**Minimum direct gaps for a set of crystals of space group Pmn2_1**

For 9 crystals of space group Pmn2_1, the minimum direct gaps were calculated with G0W0@PBEsol using VASP. The results are given in the table. Atomic positions and cell parameters were taken from earlier relaxations with PBEsol. The mean atomic mass in the table is determined by the composition alone and is not an output of the calculations.

```
crystal	mean atomic mass (u)	minimum direct gap (eV)
Li3PO4	14	9.061
GaAlN2	31	4.370
Al2SeS	41	2.741
FeSeS	56	1.019
Ga2AsP	61	1.781
FePI	71	0.438
In2SeS	85	1.877
FeAsI	86	0.600
FeSbI	102	0.789
```

Crystals with a higher mean atomic mass tend to have a smaller minimum direct gap, although not without exception. One deviation concerns In2SeS and FeSeS: with 85 u against 56 u, In2SeS has the higher mean atomic mass, yet its minimum direct gap, 1.877 eV, is larger than the 1.019 eV of FeSeS. Along FePI 0.438 eV, FeAsI 0.600 eV, FeSbI 0.789 eV, where only one element changes, going down its group, the minimum direct gap increases monotonically. Among the listed crystals, the minimum direct gap is largest for Li3PO4 (9.061 eV) and smallest for FePI (0.438 eV).